The density and mean nearest-neighbour distance in this table were calculated for 16 crystals of space group C2/m with MACE-MPA-0. The calculations were run in MACE. The mean atomic mass is not a result of the calculations but follows directly from the formula.

```
crystal	density (g/cm³)	mean nearest-neighbour distance (Å)	mean atomic mass (u)
AlB5O	2.683	1.6375	13.9
Na2CO3	2.395	1.6999	17.7
Y2Ge2O7	4.528	1.8567	39.6
Ti3SiO8	4.173	1.8636	25.0
ZrV3O8	4.656	1.9417	31.0
Li2Al3AgO6	4.341	1.9957	24.9
Si7C	2.457	2.1542	26.1
ZrTiNb2N4	7.186	2.1759	47.6
TaNbC2	10.926	2.2332	74.5
MnSnN2	6.969	2.2768	50.4
Ni4SiGe	8.121	2.3533	55.9
CuAg	9.420	2.6222	85.7
ZnCd5Te6	6.479	2.8447	116.1
Hf4CuAu	13.742	2.9007	162.4
MgSc	2.420	3.1533	34.6
Hg	11.070	3.4585	200.6
```

The mean nearest-neighbour distance and the mean atomic mass tend to rise together: a larger mean nearest-neighbour distance usually comes with a higher mean atomic mass. Not every pair follows the pattern. For MgSc and TaNbC2, the mean nearest-neighbour distances are 3.1533 Å and 2.2332 Å, so MgSc has the larger mean nearest-neighbour distance, yet the mean atomic masses are 34.6 u and 74.5 u, and the mean atomic mass of MgSc is the lower one. Hg shows the largest mean nearest-neighbour distance in the table (3.4585 Å), while the smallest belongs to AlB5O (1.6375 Å).